We collect here the density of states near the Fermi level and work function of 9 films that contain antimony. HSE06 calculations in the unnamed code provide every value. We take the geometries from an earlier relaxation with r2SCAN.

```
crystal          crystal structure    film  DOS within 0.2 eV of the Fermi level (states/eV per atom)  work function (eV)
YScSb(100)                  P4/nmm   4.3 Å                                                       0.96                3.41
Sc2Sb(101)                  P4/nmm  14.7 Å                                                       0.72                2.73
Zr2Sb(100)                  I4/mmm  10.2 Å                                                       0.71                3.55
Zr6ZnSb2(10-10)              P-62m  13.2 Å                                                       0.66                3.59
Ti5AlSb2(101)               I4/mcm   6.9 Å                                                       0.58                3.77
InAu3Sb2(110)               I4/mmm   5.6 Å                                                       0.48                4.49
In3SbTe2(100)                 Immm   6.5 Å                                                       0.48                4.36
MnRhSb(110)           half-Heusler  10.6 Å                                                       0.43                4.39
La2SbTe3(100)               P4/nmm   4.4 Å                                                       0.39                5.38
```

On the whole, the work function falls as the density of states near the Fermi level rises: where the density of states near the Fermi level is higher, the work function is mostly smaller. YScSb(100) and Sc2Sb(101) run against this trend: YScSb(100) has the higher density of states near the Fermi level (0.96 states/eV per atom against 0.72 states/eV per atom), yet its work function is larger, 3.41 eV against 2.73 eV. YScSb(100) has the highest density of states near the Fermi level in the table, 0.96 states/eV per atom, and La2SbTe3(100) the lowest, 0.39 states/eV per atom.